This table gives the ionisation energy, band gap and electron affinity of 11 films that contain aluminium as calculated with HSE06@PBE in GPAW. Lattice and atomic positions were taken from an earlier relaxation carried out with PBE.

```
crystal,crystal structure,film,ionisation energy (eV),band gap (eV),electron affinity (eV)
AlGa2SbAs2(100),Imm2,8.4 Å,5.133,1.3,3.81
Al2GaAs2P(010),Cm,10.0 Å,5.738,1.6,4.16
AlIn2N3(100),Cmc2_1,10.3 Å,5.996,1.8,4.21
Al2InN3(11-20),–,"10 Å, In at the surface",6.022,2.2,3.87
AlGa2In3N6(10-10),P31m,5.1 Å,6.055,1.6,4.48
AlP(110),zinc blende,13.6 Å,6.183,1.8,4.38
AlN(0001),P6_3/mmc,10.4 Å,6.203,4.5,1.75
Al2InP3(100),Cmc2_1,6.0 Å,6.271,2.0,4.24
GaAl3N4(11-20),P3m1,7.9 Å,6.543,3.6,2.97
LiAlS2(11-20),R3m,7.6 Å,6.831,3.7,3.17
Al2O3(0001),R-3c,8.7 Å,7.853,6.4,1.48
```

The electron affinity and the band gap move mostly in opposite directions: a larger electron affinity usually goes with a smaller band gap. Al2InP3(100) and AlGa2SbAs2(100) go against this tendency: Al2InP3(100) has the larger electron affinity (4.24 eV against 3.81 eV), yet its band gap is larger, 2.0 eV against 1.3 eV.